## Crystals of two elements: calculated density of states near the Fermi level and Fermi velocity

For 7 crystals of two elements, the density of states near the Fermi level and Fermi velocity were calculated with LDA+SOC using GPAW 26.7.0, and the results are collected in the following table. The geometries were taken from an earlier relaxation with PBEsol. Of the quantities in the table, the mean atomic mass is the one that follows from the formula rather than from a calculation.

| crystal | mean atomic mass (u) | DOS within 0.2 eV of the Fermi level (states/eV per atom) | mean Fermi velocity (×10⁵ m/s) |
|---|---|---|---|
| Cu3Ru (P4/mmm) | 73 | 0.795 | 4.2 |
| LaCu2 (P6/mmm) | 89 | 0.610 | 5.4 |
| WN (WC type) | 99 | 0.523 | 6.7 |
| PdSi (Pmmn) | 67 | 0.246 | 7.2 |
| Be3Al (P-6m2) | 14 | 0.302 | 8.4 |
| TaB2 (P6/mmm) | 68 | 0.320 | 8.8 |
| HfN (rock salt) | 96 | 0.299 | 10.8 |

The density of states near the Fermi level ranges from 0.246 states/eV per atom for PdSi to 0.795 states/eV per atom for Cu3Ru. On the whole, the density of states near the Fermi level runs against the Fermi velocity, with crystals of higher Fermi velocity mostly showing a lower density of states near the Fermi level. A counterexample is provided by TaB2, whose Fermi velocity of 8.8 ×10⁵ m/s is higher than the 7.2 ×10⁵ m/s of PdSi, while its density of states near the Fermi level of 0.320 states/eV per atom is higher than that of PdSi, which is 0.246 states/eV per atom.